**Crystals of space group Cmcm and their calculated product of resistivity and mean free path, mean nearest-neighbour distance, Drude plasma energy and density**

We used VASP with PBEsol to calculate the product of resistivity and mean free path, mean nearest-neighbour distance, Drude plasma energy and density of 11 crystals of space group Cmcm, and the table summarizes what came out.

```
crystal	resistivity × mean free path (×10⁻¹⁶ Ω m²)	mean nearest-neighbour distance (Å)	Drude plasma energy (eV)	density (g/cm³)
Ni2W	15.7	2.5132	3.381	13.90
HfGe	21.3	2.6399	3.739	11.76
YGe	17.8	2.7944	3.776	6.10
Ir2W	12.0	2.6941	4.393	21.68
NiCu2	10.6	2.4624	5.069	9.37
NbC	11.4	2.1716	5.320	7.27
Li	9.7	3.0443	6.484	0.57
AlAg2	10.1	2.7563	7.468	8.37
AlCu2	8.2	2.5296	7.852	6.95
InAg2	10.1	2.9013	7.881	10.00
Pt	3.9	2.7250	8.322	21.43
```

- The largest product of resistivity and mean free path in the table belongs to HfGe, at 21.3 ×10⁻¹⁶ Ω m², while Pt has the smallest, at 3.9 ×10⁻¹⁶ Ω m².
- There is a general tendency for the Drude plasma energy to be lower where the product of resistivity and mean free path is larger.
- InAg2 and Li run against this tendency. Although the product of resistivity and mean free path of InAg2 is larger, 10.1 ×10⁻¹⁶ Ω m² as against 9.7 ×10⁻¹⁶ Ω m², its Drude plasma energy (7.881 eV) is higher than that of Li (6.484 eV).